Crystals of three elements: formation energy and volume per atom

Here we collect the formation energy and volume per atom of 8 crystals of three elements. The values come from calculations with PET-MAD-S 1.6, run in UPET. The formula alone gives the mean atomic mass. No calculation is needed for it.

| crystal | structure | formation energy (eV/atom) | volume per atom (Å³) | mean atomic mass (u) |
|---|---|---|---|---|
| ZrP2S6 | Fdd2 | −0.8371 | 27.981 | 38.39 |
| CaLiGa2 | F-43m | −0.3222 | 18.886 | 46.62 |
| ZnBeSe2 | P3m1 | −0.8645 | 19.960 | 58.08 |
| NaZnBi | P4/nmm | −0.2942 | 25.654 | 99.12 |
| Nb6AlBi | Pm-3 | −0.1469 | 18.447 | 99.17 |
| Cd3Te2Se | C2/m | −0.4825 | 26.430 | 111.90 |
| BaPtGe | P2_13 | −1.0326 | 26.299 | 135.01 |
| Hg6Te5Se | P-3m1 | −0.0653 | 27.637 | 160.04 |

- The volume per atom ranges from 18.447 Å³ for Nb6AlBi to 27.981 Å³ for ZrP2S6.
- Knowing the volume per atom of a crystal here says little about its mean atomic mass.
- Compare ZrP2S6 and Hg6Te5Se. Their volume per atom is almost equal, at 27.981 Å³ and 27.637 Å³. Their mean atomic mass differs, at 38.39 u and 160.04 u.